# Minimum direct gaps for a set of crystals with the wurtzite structure

For 6 crystals with the wurtzite structure, the minimum direct gaps were calculated with PBE0 using VASP 6.6.1. The values are given below. The structures used were not relaxed with the present method but had been relaxed earlier with LDA. The column with the mean atomic mass is derived from the formula, not from the calculated results.

| crystal | mean atomic mass (u) | minimum direct gap (eV) |
|---|---|---|
| HgTe | 164.1 | 0.554 |
| InAs | 94.9 | 1.270 |
| BN | 12.4 | 10.818 |
| InP | 72.9 | 2.367 |
| AlN | 20.5 | 6.463 |
| GaN | 41.9 | 4.132 |

No exception is found: sorting by minimum direct gap reproduces the order by mean atomic mass backwards. When only the 3 crystals that contain nitrogen are considered, the mean minimum direct gap is 7.138 eV. The rest average 1.397 eV. The series BN 10.818 eV, AlN 6.463 eV, GaN 4.132 eV differs only in one element, taken from successive rows of the same group. The minimum direct gap falls steadily along it. The largest minimum direct gap in the table is found for BN (10.818 eV), and the smallest minimum direct gap for HgTe (0.554 eV).